Calculated band gaps of crystals of space group Pbca

For 9 crystals of space group Pbca, the band gaps below were calculated with r2SCAN in VASP. Unlike the other columns, the mean atomic mass comes from the formula, not from the calculations.

| crystal | mean atomic mass (u) | band gap (eV) |
|---|---|---|
| WO2 | 72 | 0.0 |
| SnO2 | 50 | 2.0 |
| NbO2 | 42 | 0.0 |
| ZrO2 | 41 | 4.3 |
| CdSb | 117 | 0.4 |
| GeO2 | 35 | 2.8 |
| ZnSb | 94 | 0.3 |
| NbBi2O6 | 67 | 0.0 |
| VO2 | 28 | 0.0 |

Sorting by mean atomic mass does not sort the crystals by band gap in any clear way.